Using GPAW 26.7.0 with PBEsol, the band gap and electron affinity were calculated for 10 films with (110) faces that contain hydrogen, and the results are collected below.

| crystal | crystal structure | film | band gap (eV) | electron affinity (eV) |
|---|---|---|---|---|
| KH(110) | rock salt | 4.0 Å | 2.55 | 0.935 |
| H4BrN(110) | P-43m | 11.2 Å | 3.83 | 1.811 |
| LiAlH4(110) | P-43m | 11.3 Å | 3.57 | 3.426 |
| KHS(110) | P2_1/m | 9.5 Å | 3.20 | 1.409 |
| CaH2(110) | fluorite | 11.4 Å | 0.54 | 2.326 |
| LiTeH(110) | Pmc2_1 | 11.2 Å | 2.22 | 2.750 |
| RbH(110) | rock salt | 6.3 Å | 1.91 | 1.153 |
| Ba2PtH6(110) | Cmce | 5.4 Å | 1.98 | 1.708 |
| NaHO(110) | P2_1/m | 9.4 Å | 2.93 | 1.370 |
| Na4H3F(110) | P4/mmm | 4.7 Å | 3.25 | 0.948 |

Comparing electron affinity with band gap across the table reveals no clear trend.